The table lists the maximum gap near the Fermi level, distance to the site's neighbours and change in volume per atom of 9 point defects in crystals that contain indium, calculated with r2SCAN in the unnamed plane-wave code.

| crystal | crystal structure | defect | max. gap near the Fermi level (eV) | mean distance to neighbours (Å) | change in volume (%) |
|---|---|---|---|---|---|
| ScAlGa2In2N6 | Cm | Se-doped, cell of 36 atoms | 1.5 | 2.542 | 4.015 |
| Ga3In4AsP6 | Cm | Ge-doped, cell of 28 atoms | 1.1 | 2.521 | 0.865 |
| MgIn2S4 | spinel | Ag-doped, cell of 28 atoms | 2.0 | 2.504 | 0.173 |
| InO | I4/mmm | 25% Pb | 0.3 | 2.307 | 9.668 |
| ScAlInN3 | P-3m1 | Ti-doped, cell of 48 atoms | 1.6 | 2.175 | −0.625 |
| ScInSi2O7 | C2 | Mg-doped, cell of 44 atoms | 4.3 | 2.139 | −0.589 |
| AlGaIn2P4 | Cm | 6.25% C | 1.4 | 2.090 | −3.323 |
| InN | wurtzite | 6.25% Mn | 0.4 | 1.992 | −1.599 |
| GaInCu2O4 | P-6m2 | N-doped, cell of 48 atoms | 0.5 | 1.788 | 0.116 |

Crystals with a larger distance to the site's neighbours tend to have a larger change in volume per atom. A deviation: Ge-doped Ga3In4AsP6 has distance to the site's neighbours 2.521 Å and change in volume per atom 0.865 %, while InO with 25% Pb has distance to the site's neighbours 2.307 Å and change in volume per atom 9.668 %. Although the distance to the site's neighbours of Ge-doped Ga3In4AsP6 is larger, its change in volume per atom is smaller. A further exception is Ti-doped ScAlInN3. Its distance to the site's neighbours of 2.175 Å is larger than the 1.788 Å of N-doped GaInCu2O4, yet its change in volume per atom of −0.625 % is smaller than the 0.116 % of N-doped GaInCu2O4. The change in volume per atom ranges from −3.323 % for AlGaIn2P4 with 6.25% C to 9.668 % for InO with 25% Pb.